Calculated band gap and effective electron mass for crystals of space group P-4m2

Calculated band gap and effective electron mass of 7 crystals of space group P-4m2 are collected in the table. All values were obtained with vdW-DF-C09 in SIESTA 5.4.2. Structural relaxation had been carried out with PBEsol before the present calculations.

```
crystal,band gap (eV),electron mass (mₑ)
HfGeO4,1.07,0.249
HfSnO4,1.80,0.280
AlInP2,1.54,0.309
HfSiO4,2.26,0.340
GaAlP2,1.49,0.430
AlBP2,0.57,0.445
ZrHfO4,4.23,0.816
```

Ordering the crystals by band gap does not produce a recognizable trend in the effective electron mass. Of the crystals in the table, ZrHfO4 has the largest effective electron mass (0.816 mₑ) and HfGeO4 the smallest effective electron mass (0.249 mₑ).